For 7 crystals of space group R3m that contain carbon, the lattice parameter a and density of states at the Fermi level were calculated with r2SCAN using the unnamed plane-wave code, and the results are collected in the following table. The mean atomic mass needs no calculation, since it is determined by the formula of each crystal.

\begin{tabular}{lrrr}
\hline
crystal & a (Å) & DOS at the Fermi level (states/eV per atom) & mean atomic mass (u) \\
\hline
GePb2C & 4.09 & 0.218 & 125 \\
GeSn2C & 3.94 & 0.142 & 81 \\
NbSiC2 & 3.20 & 0.467 & 36 \\
Al4SnC2 & 3.25 & 0.205 & 36 \\
Si2GeC & 3.46 & 0.158 & 35 \\
Al4GeC2 & 3.21 & 0.235 & 29 \\
Al4SiC2 & 3.21 & 0.399 & 23 \\
\hline
\end{tabular}

In general, the lattice parameter a is smaller where the density of states at the Fermi level is higher, with some exceptions. Not every pair follows this rule. With 0.218 states/eV per atom against 0.158 states/eV per atom, GePb2C has a higher density of states at the Fermi level than Si2GeC, but its lattice parameter a is larger: 4.09 Å compared with 3.46 Å. A clear trend appears in the series Al4SiC2 0.399 states/eV per atom, Al4GeC2 0.235 states/eV per atom, Al4SnC2 0.205 states/eV per atom. Here a single element moves down its group, and the density of states at the Fermi level becomes smaller each time. Of all the entries, GeSn2C shows the lowest density of states at the Fermi level and NbSiC2 the highest, with values of 0.142 states/eV per atom and 0.467 states/eV per atom respectively.